Table: formation energies of crystals that contain silicon

This table covers 16 crystals that contain silicon. It shows formation energies. These were computed with PBEsol, using VASP. Note on the mass column: it is taken from the formula, not from the calculations.

\begin{tabular}{lrrr}
\hline
crystal & structure & mean atomic mass (u) & formation energy (eV/atom) \\
\hline
Ni2PtSi2Ge & Pm & 73.54 & -0.4582 \\
Ta3NbSi2 & Fmm2 & 115.32 & -0.6087 \\
HfW2SiO10 & Pmm2 & 52.45 & -2.3914 \\
Pd2Ru3Si3Ge2 & Cmmm & 74.56 & -0.3899 \\
Ta3NiSi4 & Pm & 89.24 & -0.4046 \\
CoSi2 & CdI2 type & 38.37 & -0.2871 \\
AlCo4SiO8 & F-43m & 29.91 & -1.6087 \\
SiPb3 & R3m & 162.42 & 0.4407 \\
VSiC2 & Pm & 25.76 & -0.1162 \\
Ir2RuMoSi8 & P2/m & 67.18 & -0.3302 \\
Si7SnC8 & Cm & 25.71 & -0.0967 \\
HfTiW2Si8 & Amm2 & 68.23 & -0.3290 \\
ZnCdSiTe4 & Ama2 & 102.33 & -0.2063 \\
NiPtSiGe & P2\_1 & 88.62 & -0.3746 \\
CoPtSiGe & Pm & 88.68 & -0.5723 \\
PdPt7Si7Ge & P1 & 108.83 & -0.6958 \\
\hline
\end{tabular}

Formation energy does not tell us much about mean atomic mass here. There is no clear pattern. These calculations do not show whether all of these crystals can be made. Some exist only on paper.